**Calculated ionisation energy and band gap of films with (001) faces**

For 13 films with (001) faces I have computed the ionisation energy and band gap with PBE0@PBE, using GPAW. The results are collected in the table below. Before these calculations, I relaxed the structures with a different method, PBE.

```json
[
  {"crystal": "Si(001)", "crystal structure": "Cmcm", "film": "6.4 Å, H-capped", "ionisation energy (eV)": 5.2, "band gap (eV)": 2.02},
  {"crystal": "RuTe2(001)", "crystal structure": "Pa-3", "film": "9.7 Å", "ionisation energy (eV)": 5.7, "band gap (eV)": 1.73},
  {"crystal": "Ta3N5(001)", "crystal structure": "Cmcm", "film": "20.7 Å", "ionisation energy (eV)": 5.8, "band gap (eV)": 3.05},
  {"crystal": "CdSe2(001)", "crystal structure": "Pa-3", "film": "13.5 Å", "ionisation energy (eV)": 5.8, "band gap (eV)": 2.08},
  {"crystal": "TlBr(001)", "crystal structure": "rock salt", "film": "16.9 Å", "ionisation energy (eV)": 6.4, "band gap (eV)": 3.96},
  {"crystal": "K3BrCl2(001)", "crystal structure": "Immm", "film": "20.7 Å", "ionisation energy (eV)": 7.1, "band gap (eV)": 6.20},
  {"crystal": "SrI2(001)", "crystal structure": "Pnma", "film": "4.3 Å", "ionisation energy (eV)": 7.5, "band gap (eV)": 5.25},
  {"crystal": "Mg3Zn2O5(001)", "crystal structure": "Immm", "film": "22.7 Å", "ionisation energy (eV)": 7.6, "band gap (eV)": 3.64},
  {"crystal": "KF(001)", "crystal structure": "rock salt", "film": "8.1 Å", "ionisation energy (eV)": 8.2, "band gap (eV)": 7.75},
  {"crystal": "TaAlO4(001)", "crystal structure": "C2/m", "film": "6.2 Å", "ionisation energy (eV)": 8.5, "band gap (eV)": 6.96},
  {"crystal": "ZrGeO4(001)", "crystal structure": "I4_1/a", "film": "5.3 Å", "ionisation energy (eV)": 9.1, "band gap (eV)": 6.07},
  {"crystal": "AlPO4(001)", "crystal structure": "P2_1", "film": "4.5 Å", "ionisation energy (eV)": 10.0, "band gap (eV)": 8.15},
  {"crystal": "ZnP2O6(001)", "crystal structure": "C2/c", "film": "4.7 Å", "ionisation energy (eV)": 10.0, "band gap (eV)": 5.41}
]
```

The band gap ranges from 1.73 eV for RuTe2(001) to 8.15 eV for AlPO4(001). A larger band gap goes, in most cases, with a higher ionisation energy.

A counterexample: KF(001) (band gap 7.75 eV, ionisation energy 8.2 eV) and ZnP2O6(001) (band gap 5.41 eV, ionisation energy 10.0 eV). The band gap of KF(001) is larger, yet its ionisation energy is lower. K3BrCl2(001) and Mg3Zn2O5(001) also run against the tendency: the band gap is 6.20 eV for K3BrCl2(001) and 3.64 eV for Mg3Zn2O5(001), yet the ionisation energy is 7.1 eV for K3BrCl2(001) and 7.6 eV for Mg3Zn2O5(001), so the ionisation energy of K3BrCl2(001) is lower. The mean band gap is 6.05 eV for the 5 crystals that contain oxygen and 4.00 eV for all the others.